Selenium-doped crystals: maximum atomic spin moment and gap between filled and empty levels

For 12 selenium-doped crystals, the maximum atomic spin moment and gap between filled and empty levels were calculated with PBE using Quantum ESPRESSO 7.5, and the results are collected in the table below.

| crystal | crystal structure | defect | max. spin moment of an atom (μB) | gap between filled and empty levels (eV) |
|---|---|---|---|---|
| Si2GeN4 | P2_1/m | Se-doped, cell of 28 atoms | 0.207 | 0.08 |
| Na4AgCl5 | Immm | Se-doped, cell of 30 atoms | 0.256 | 0.17 |
| Si5GeN8 | Pm | Se-doped, cell of 28 atoms | 0.072 | 0.26 |
| NaBiF4 | R-3m | Se-doped, cell of 24 atoms | 0.601 | 0.00 |
| Mg2ZnCl6 | – | Se-doped, sheet, cell of 27 atoms | 0.417 | 0.55 |
| Na3ICl2 | P-3m1 | Se-doped, +2.4% biaxial strain in the (0001) plane, cell of 24 atoms | 0.590 | 0.00 |
| KAuF4 | I4/mcm | Se-doped, cell of 24 atoms | 0.415 | 0.37 |
| NaScCl4 | Pbcn | Se-doped, cell of 24 atoms | 0.517 | 0.57 |
| Na2HCl | C2/m | Se-doped, +0.5% biaxial strain in the (10-10) plane, cell of 36 atoms | 0.561 | 0.21 |
| LiI | NiAs type | Se-doped, cell of 48 atoms | 0.307 | 0.00 |
| LiCl | wurtzite | Se-doped, cell of 36 atoms | 0.457 | 0.52 |
| BN | – | Se-doped, sheet, cell of 32 atoms | 0.044 | 0.52 |

The largest maximum atomic spin moment in the table belongs to Se-doped NaBiF4 (0.601 μB). The smallest maximum atomic spin moment belongs to Se-doped BN (0.044 μB). No clear relationship between the gap between filled and empty levels and the maximum atomic spin moment emerges from this table. Splitting the table, the 3 entries that contain nitrogen average 0.108 μB in maximum atomic spin moment, compared with 0.458 μB for the others.